## Crystals that contain tellurium compared by effective electron mass and band gap

Using GPAW and PBE+D3(BJ), I worked out the effective electron mass and band gap of 9 crystals that contain tellurium. The results are gathered in the table. The structures themselves come from an earlier relaxation with PBE.

| crystal | electron mass (mₑ) | band gap (eV) |
|---|---|---|
| Zn2CdHgTe4 (Cm) | 0.04 | 0.344 |
| Cd6TeSe2S3 (P31m) | 0.08 | 0.499 |
| Zn4Te3Se (P3m1) | 0.09 | 0.600 |
| Be2Cd2TeSe3 (Pmm2) | 0.13 | 0.810 |
| ZnBe2CdTeSe3 (Pmm2) | 0.14 | 0.964 |
| MgZnCdTe3 (P3m1) | 0.10 | 0.976 |
| MgZn3Te4 (Cm) | 0.10 | 1.183 |
| Zn2Be2TeSe3 (Pmm2) | 0.17 | 1.536 |
| Mg4Te3Se (P3m1) | 0.20 | 1.972 |

The largest band gap in the table belongs to Mg4Te3Se, at 1.972 eV, and the smallest to Zn2CdHgTe4, at 0.344 eV. I see a general tendency for the band gap to be larger when the effective electron mass is larger. It is a tendency, not a law. The tendency does not hold for ZnBe2CdTeSe3 compared with MgZn3Te4. Although the effective electron mass of ZnBe2CdTeSe3 is larger (0.14 mₑ against 0.10 mₑ), its band gap, 0.964 eV, is smaller than the 1.183 eV of MgZn3Te4.